## Volume per atom and density of crystals that contain antimony

I calculated the volume per atom and density of 19 crystals that contain antimony with r2SCAN, using VASP, and collected the results in the table below.

```
crystal,volume per atom (Å³),density (g/cm³)
In3Sb2As (P3m1),33.00,5.6
SbP (zinc blende),31.30,4.1
Al2BiSb (P-4m2),30.79,5.2
In4SbAs3 (Pm),30.13,5.6
In4Sb3N (P3m1),29.99,5.8
SnSb2 (R-3m),29.37,6.8
InSb (P4/mmm),28.92,6.8
BeSnSb2 (P3m1),28.36,5.4
AuSb3 (Im-3m),25.91,9.0
GaSb3 (Fm-3m),25.27,7.1
ZrSb3 (Cu3Au type),25.12,7.5
CuSb (zinc blende),24.39,6.3
PtSb2 (fluorite),23.91,10.2
PtSb2 (Pnnm),23.79,10.2
GaBSb2 (P-4m2),23.19,5.8
NbSb2 (C2/m),22.89,8.1
RuSb2 (Pnnm),21.49,8.9
NiSb (NiAs type),17.13,8.7
Mo3Sb (Pmm2),16.80,10.1
```

I find the largest volume per atom for In3Sb2As (33.00 Å³) and the smallest volume per atom for Mo3Sb (16.80 Å³). Crystals with a higher density mostly have a smaller volume per atom. AuSb3 has a higher density than GaBSb2 (9.0 g/cm³ against 5.8 g/cm³), yet its volume per atom is larger (25.91 Å³ against 23.19 Å³). Its atoms being heavier on average (141 u against 81 u for GaBSb2) is what makes AuSb3 the denser crystal, even with its larger volume per atom. Density is simply the mean atomic mass divided by the volume per atom.